### Computed mean nearest-neighbour distance and density across crystals of space group Cmmm that contain oxygen

Using PBE in VASP, the mean nearest-neighbour distance and density were calculated for 7 crystals of space group Cmmm that contain oxygen, and the results are tabulated below. Unlike the other columns, the mean atomic mass comes from the formula alone.

```
crystal     mean nearest-neighbour distance (Å)  density (g/cm³)  mean atomic mass (u)
Mg3SnO4                                   2.189            4.574                  32.0
HfTiSi2O8                                 1.851            5.764                  34.2
ZrHfSi2O8                                 1.864            6.011                  37.8
Ca2I2O                                    2.726            4.084                  70.0
HfSn2Pb3O9                                2.202            9.240                  78.8
Sr2I2O                                    2.913            4.649                  89.0
Ba2I2O                                    3.075            4.951                 108.9
```

Ba2I2O has the largest mean nearest-neighbour distance (3.075 Å), while HfTiSi2O8 has the smallest mean nearest-neighbour distance (1.851 Å). The mean nearest-neighbour distance and the mean atomic mass broadly move together: crystals with a larger mean nearest-neighbour distance generally have a higher mean atomic mass. Mg3SnO4 and HfTiSi2O8 run against this: Mg3SnO4 has the larger mean nearest-neighbour distance (2.189 Å against 1.851 Å), yet its mean atomic mass is lower, 32.0 u against 34.2 u. With one element replaced by the next one down its group each time, the mean nearest-neighbour distance rises throughout: Ca2I2O 2.726 Å, Sr2I2O 2.913 Å, Ba2I2O 3.075 Å.

Slightly too large volumes, and hence slightly too low densities, are typical of PBE.